For 15 films that contain niobium, mean nearest-neighbour distance and surface energy were computed with SevenNet-0, using SevenNet 0.13.0, and are collected below.

\begin{tabular}{lrrrr}
\hline
crystal & crystal structure & film & mean nearest-neighbour distance (Å) & surface energy (J/m²) \\
\hline
NbMo2(0001) & CdI2 type & 14.0 Å & 2.6460 & 3.124 \\
NbW(010) & Cmmm & 6.8 Å & 2.7202 & 3.120 \\
Nb2W3(110) & C2/m & 4.3 Å & 2.5539 & 3.093 \\
Nb2AlC(10-10) & P6\_3/mmc & 13.5 Å & 2.3303 & 2.652 \\
TaNbC2(11-20) & P-6m2 & 4.5 Å & 2.1516 & 2.382 \\
Nb6C5(110) & C2/m & 9.1 Å & 2.1365 & 2.291 \\
NbN(11-20) & WC type & 4.4 Å & 2.1196 & 2.124 \\
HfNbC2(110) & P4/mmm & 6.8 Å & 2.2380 & 1.751 \\
NbO(110) & Pm-3m & 16.8 Å & 2.1026 & 1.555 \\
NbC(001) & rock salt & 11.2 Å & 2.1841 & 1.554 \\
TiNbRu2(110) & Heusler & 8.7 Å & 2.5887 & 1.322 \\
LiNbO3(001) & C2/c & 4.9 Å & 1.8910 & 1.261 \\
Nb3N5(001) & Cmcm & 15.5 Å & 1.9801 & 1.019 \\
Nb2CrCN2(010) & Imm2 & 8.6 Å & 2.0200 & 0.849 \\
YNbO4(001) & P2/c & 10.5 Å & 1.9724 & 0.842 \\
\hline
\end{tabular}

At the top of the range sits NbW(010), with a mean nearest-neighbour distance of 2.7202 Å. LiNbO3(001) is at the bottom with 1.8910 Å. Sorting by surface energy roughly sorts by mean nearest-neighbour distance as well, with a higher surface energy usually meaning a larger mean nearest-neighbour distance. An exception is TaNbC2(11-20) against TiNbRu2(110). Its surface energy is higher (2.382 J/m² against 1.322 J/m²), yet its mean nearest-neighbour distance is smaller (2.1516 Å against 2.5887 Å).